# Volume per atom, band gap and density of crystals that contain zinc, a worked exercise

Consider the following 13 crystals that contain zinc. Their volume per atom, band gap and density were calculated using GPAW 26.7.0 at the PBE+D3 level, and the results are given in the table. The mean atomic mass is not a result of the calculations. It follows directly from the chemical formula.

| crystal | volume per atom (Å³) | mean atomic mass (u) | band gap (eV) | density (g/cm³) |
|---|---|---|---|---|
| MgZnBiI (P3m1) | 35.8 | 106.4 | 0.000 | 4.9 |
| ZnCu (R-3m) | 12.4 | 64.5 | 0.000 | 8.6 |
| ZnSnAs2 (I-42d) | 25.4 | 83.5 | 0.000 | 5.5 |
| Mg3ZnSe4 (P4/mmm) | 19.9 | 56.8 | 0.337 | 4.7 |
| ZnHgS2 (P-4m2) | 22.4 | 82.5 | 0.599 | 6.1 |
| ZnO (wurtzite) | 12.2 | 40.7 | 0.753 | 5.5 |
| Zn3CdTe2Se2 (Cmm2) | 26.8 | 90.2 | 0.788 | 5.6 |
| ZnCdSeS (Pmm2) | 23.7 | 72.2 | 0.998 | 5.1 |
| Mg3ZnS4 (P4/mmm) | 17.2 | 33.3 | 1.052 | 3.2 |
| MgZn3Se2S2 (P3m1) | 21.8 | 55.3 | 1.579 | 4.2 |
| Zn2SeS (P-4m2) | 21.0 | 60.4 | 1.631 | 4.8 |
| MgZnSe2 (P6_3mc) | 24.3 | 61.9 | 1.707 | 4.2 |
| ZnS (zinc blende) | 19.4 | 48.7 | 2.167 | 4.2 |

The mean atomic mass and the volume per atom broadly rise together: the crystals with a higher mean atomic mass are, for the most part, those with a larger volume per atom. This does not hold for every pair. Although the mean atomic mass of ZnCu (64.5 u) is higher than that of MgZn3Se2S2 (55.3 u), the volume per atom of ZnCu is smaller: 12.4 Å³ against 21.8 Å³. The largest volume per atom in the table belongs to MgZnBiI, at 35.8 Å³, and the smallest to ZnO, at 12.2 Å³.